The table lists maximum atomic spin moments for 15 crystals of three elements, calculated with revPBE in GPAW. Relaxation of the structures was done earlier with PBE. The column of mean atomic mass needs no calculation, since the formula fixes it.

```
crystal   structure  max. spin moment of an atom (μB)  mean atomic mass (u)
CuPd2Rh3      P-62m                             0.412                    98
FeNi6Pt       Fm-3m                             3.000                    75
CdCu3O4        P3m1                             0.390                    46
CrCuS2          R3m                             2.726                    45
Mn3FeSi4         R3                             0.859                    42
MnCoPd2        Pmmm                             3.650                    82
MnFeCo2        Cmm2                             2.602                    57
Zr2TiAl        R-3m                             0.971                    64
SrZrFe4       F-43m                             2.174                    67
Fe6PtGe      P4/mmm                             2.624                    75
CoNi3W8       Pm-3m                             1.117                   142
MnCoF4         Cmm2                             4.458                    32
CrTlS2          R3m                             2.666                    80
Fe6SnAs       P-6m2                             2.427                    66
Fe6CoPt      P4/mmm                             2.726                    74
```

In this set, the maximum atomic spin moment does not follow the mean atomic mass in any clear way.